Table of surface energy, mean nearest-neighbour distance, ionisation energy and minimum direct gap, films that contain arsenic

Here are surface energy, mean nearest-neighbour distance, ionisation energy and minimum direct gap of 7 films that contain arsenic. Every number comes from an r2SCAN calculation in VASP.

```
crystal            crystal structure    film  surface energy (J/m²)  mean nearest-neighbour distance (Å)  ionisation energy (eV)  minimum direct gap (eV)
Al3GaBiAs3(11-20)                R3m   6.2 Å                  0.668                               2.4806                    5.10                     0.29
Sr3As4(010)                     Fdd2  13.3 Å                  0.551                               2.7702                    3.48                     0.93
MgBe2As2(11-20)                P-3m1  15.1 Å                  0.768                               2.3497                    4.62                     1.08
GaInAs2(11-20)                   R3m   8.3 Å                  0.568                               2.4880                    5.20                     1.35
AlGa4As5(010)                     Cm   4.0 Å                  0.594                               2.3884                    5.56                     2.12
AlInAsP(100)                  Pmn2_1   4.1 Å                  0.633                               2.3773                    5.83                     2.21
AlGa2As2P(010)                    Cm   4.0 Å                  0.650                               2.3300                    5.74                     2.31
```

Ionisation energy ranges from 3.48 eV for Sr3As4(010) to 5.83 eV for AlInAsP(100). In most cases, the crystal with the larger minimum direct gap also has the higher ionisation energy. Sr3As4(010) and Al3GaBiAs3(11-20) do not fit the tendency. The minimum direct gap of Sr3As4(010) is larger (0.93 eV against 0.29 eV), while its ionisation energy is lower (3.48 eV against 5.10 eV). The 4 crystals that contain aluminium have a mean ionisation energy of 5.56 eV, the rest a mean of 4.43 eV.